For 14 crystals of space group Pm, the formation energy, mean nearest-neighbour distance, bulk modulus and band gap given below were obtained from PBEsol calculations carried out in VASP 6.6.1.

| crystal | formation energy (eV/atom) | mean nearest-neighbour distance (Å) | bulk modulus (GPa) | band gap (eV) |
|---|---|---|---|---|
| B4PN3 | −0.678 | 1.62 | 288 | 0.70 |
| MgScGaSnN4 | −0.769 | 2.01 | 142 | 1.22 |
| Al2Cu2SO3 | −1.637 | 1.95 | 138 | 0.00 |
| CdGeH2O4 | −1.359 | 1.40 | 137 | 1.35 |
| Al2GaInSbAs3 | −0.224 | 2.52 | 60 | 0.00 |
| Ga6Sb3As2P | −0.189 | 2.47 | 60 | 0.00 |
| ZnHg3Se2S2 | −0.302 | 2.47 | 58 | 0.00 |
| Cd2Hg2Se3S | −0.378 | 2.59 | 53 | 0.00 |
| In4Sb2AsP | −0.113 | 2.64 | 50 | 0.00 |
| MgHg3Se4 | −0.439 | 2.62 | 50 | 0.00 |
| Ba3SrBr2N2 | −1.372 | 2.85 | 44 | 1.05 |
| K2Y2S3O | −2.112 | 2.62 | 43 | 2.19 |
| Ga2In2SeS3 | −0.531 | 2.45 | 36 | 1.08 |
| CsSrBr2Cl | −2.196 | 3.04 | 17 | 4.36 |

A higher bulk modulus is, for most entries, accompanied by a smaller mean nearest-neighbour distance. Cd2Hg2Se3S and Ga2In2SeS3 run counter to this tendency. With 53 GPa, Cd2Hg2Se3S has a higher bulk modulus than Ga2In2SeS3 with 36 GPa, but a larger mean nearest-neighbour distance: 2.59 Å compared with 2.45 Å. Among these crystals, B4PN3 has the highest bulk modulus (288 GPa) and CsSrBr2Cl the lowest bulk modulus (17 GPa). Separating the 3 crystals that contain nitrogen from the others gives mean bulk moduli of 158 GPa and 64 GPa, respectively.